Below are 8 films with (11-20) faces. The columns give their band gap and surface energy. These values come from PBE calculations in VASP.

| crystal | crystal structure | film | band gap (eV) | surface energy (J/m²) |
|---|---|---|---|---|
| Mo2C(11-20) | P-3m1 | 6.1 Å | 0.00 | 2.994 |
| HfNbCN(11-20) | R3m | 4.8 Å | 0.00 | 2.938 |
| Al5Ni2(11-20) | R-3m | 5.7 Å | 0.00 | 1.302 |
| IrTe2(11-20) | CdI2 type | 9.8 Å | 0.00 | 0.801 |
| Al5As3P2(11-20) | R3m | 4.0 Å | 2.07 | 0.605 |
| Al4GaAs4P(11-20) | R3m | 4.0 Å | 1.91 | 0.556 |
| AlGa4As5(11-20) | R3m | 4.1 Å | 1.64 | 0.461 |
| GaAuTe2(11-20) | R3m | 4.5 Å | 1.54 | 0.055 |

Crystals with a larger band gap mostly have a lower surface energy. This is a tendency, not a strict rule. Compare Al5As3P2(11-20) with GaAuTe2(11-20). The band gap is larger for Al5As3P2(11-20), at 2.07 eV against 1.54 eV. The surface energy of Al5As3P2(11-20), 0.605 J/m², is nevertheless higher than that of GaAuTe2(11-20), 0.055 J/m².